Listed: 17 crystals that contain titanium, with their formation energy and volume per atom from LDA calculations in SIESTA.

| crystal | structure | formation energy (eV/atom) | volume per atom (Å³) |
|---|---|---|---|
| Hf3TiSe8 | Cmmm | -0.9397 | 21.623 |
| CdTiO3 | Pna2_1 | -2.7075 | 10.653 |
| Ti2Si3C5 | R3m | 0.2984 | 11.129 |
| ZrHf2Ti2N5 | Imm2 | -2.3879 | 10.543 |
| TiTaAl5Co | P4/mmm | -0.2525 | 14.407 |
| TiSe | NiAs type | -1.2304 | 16.479 |
| TiSeS | R3m | -1.2305 | 19.424 |
| ZrHfTiTe6 | R3 | -0.8159 | 27.117 |
| TiSi | Cmmm | -0.6410 | 13.843 |
| Ti3VSi4 | Pmmm | -0.5656 | 13.486 |
| Ti4Al2BiSb | Pmm2 | -0.2204 | 17.464 |
| TiRh7 | Fm-3m | -0.3528 | 13.377 |
| TiTlSeO | Pmm2 | -1.4501 | 21.490 |
| TiWMo2Te8 | P3m1 | -0.2577 | 24.617 |
| ZrHfTiNbO8 | P2 | -3.5285 | 12.849 |
| Ti3Ge2SnC2 | P3m1 | 0.2527 | 16.816 |
| HfTi3Si4 | Pm | -0.8715 | 14.770 |

The volume per atom is largest for ZrHfTiTe6 (27.117 Å³) and smallest for ZrHf2Ti2N5 (10.543 Å³). No clear link between volume per atom and formation energy is visible here. Of the crystals, 4 contain selenium. Their mean volume per atom is 19.754 Å³, against 15.467 Å³ for the others.